For 10 crystals of space group R32, the table gives the density and volume per atom. The values come from calculations with MACE-MPA-0, carried out in MACE. The mean atomic mass is not a result of the calculations. It follows directly from the formula.

| crystal | mean atomic mass (u) | density (g/cm³) | volume per atom (Å³) |
|---|---|---|---|
| CaTiAl2O6 | 23.8 | 3.984 | 9.92 |
| LuYAl2O6 | 41.4 | 6.747 | 10.19 |
| SrTiAl2O6 | 28.5 | 4.557 | 10.40 |
| BaTiAl2O6 | 33.5 | 4.949 | 11.25 |
| SrHfTi2O6 | 45.8 | 6.467 | 11.76 |
| VInO3 | 42.8 | 5.991 | 11.85 |
| LiTaO3 | 47.2 | 6.254 | 12.53 |
| LuScO3 | 53.6 | 6.962 | 12.78 |
| SrZr3O6 | 45.7 | 5.593 | 13.58 |
| Au5Pd | 181.9 | 17.154 | 17.61 |

- The volume per atom ranges from 9.92 Å³ for CaTiAl2O6 to 17.61 Å³ for Au5Pd.
- On the whole, the crystals with the higher mean atomic mass are also those with the larger volume per atom.
- One exception is LiTaO3. Its mean atomic mass of 47.2 u exceeds the 45.7 u of SrZr3O6, but its volume per atom (12.53 Å³) is smaller than that of SrZr3O6 (13.58 Å³).

Calculations of this kind do not show whether all of these crystals can be made. Some of them exist only on paper.